Here are 12 films that contain germanium, with their surface energy and work function as calculated with PBE using Quantum ESPRESSO.

```json
[
  {"crystal": "WSiGe(100)", "crystal structure": "I4mm", "film": "9.9 Å", "surface energy (J/m²)": 2.24, "work function (eV)": 4.824},
  {"crystal": "NbNi2Ge(100)", "crystal structure": "Pmmn", "film": "8.0 Å", "surface energy (J/m²)": 1.89, "work function (eV)": 4.508},
  {"crystal": "Ni3PdSiGe(010)", "crystal structure": "P2_1/m", "film": "5.6 Å", "surface energy (J/m²)": 1.66, "work function (eV)": 4.725},
  {"crystal": "FeCo2Ge(110)", "crystal structure": "Heusler", "film": "8.1 Å", "surface energy (J/m²)": 1.61, "work function (eV)": 4.720},
  {"crystal": "NiPtGe2(010)", "crystal structure": "Pmc2_1", "film": "6.1 Å", "surface energy (J/m²)": 1.53, "work function (eV)": 4.706},
  {"crystal": "Co2SiGe(100)", "crystal structure": "P2_1", "film": "13.6 Å", "surface energy (J/m²)": 1.44, "work function (eV)": 4.503},
  {"crystal": "HfTiSi2Ge2(110)", "crystal structure": "F222", "film": "4.4 Å", "surface energy (J/m²)": 1.37, "work function (eV)": 4.390},
  {"crystal": "ZrPtGe2(100)", "crystal structure": "Pmn2_1", "film": "6.2 Å", "surface energy (J/m²)": 1.13, "work function (eV)": 4.349},
  {"crystal": "CaPd2Ge2(100)", "crystal structure": "I4/mmm", "film": "4.4 Å", "surface energy (J/m²)": 0.89, "work function (eV)": 4.016},
  {"crystal": "CoGe2(10-10)", "crystal structure": "CdI2 type", "film": "10.5 Å", "surface energy (J/m²)": 0.45, "work function (eV)": 4.352},
  {"crystal": "SiGePb4(101)", "crystal structure": "P4/mmm", "film": "12.4 Å", "surface energy (J/m²)": 0.36, "work function (eV)": 3.677},
  {"crystal": "Ge2Sb2Te5(010)", "crystal structure": "Cm", "film": "9.2 Å", "surface energy (J/m²)": 0.18, "work function (eV)": 4.684}
]
```

Looking at surface energy alone, WSiGe(100) leads with 2.24 J/m², and Ge2Sb2Te5(010) trails with 0.18 J/m². Where the work function is larger, the surface energy is mostly higher too. Ge2Sb2Te5(010) and ZrPtGe2(100) go against this tendency. Ge2Sb2Te5(010) has the larger work function (4.684 eV against 4.349 eV), yet its surface energy is lower than that of ZrPtGe2(100): 0.18 J/m² compared with 1.13 J/m². Likewise, the work function of FeCo2Ge(110) is larger than that of NbNi2Ge(100), 4.720 eV compared with 4.508 eV, and still its surface energy is lower: 1.61 J/m² for FeCo2Ge(110), 1.89 J/m² for NbNi2Ge(100). With a work function of 4.720 eV against 4.684 eV, FeCo2Ge(110) and Ge2Sb2Te5(010) are close in that respect. Their surface energies are not, at 1.61 J/m² and 0.18 J/m². On average, the surface energy comes to 1.69 J/m² for the 3 crystals that contain nickel, and to 1.07 J/m² for the rest.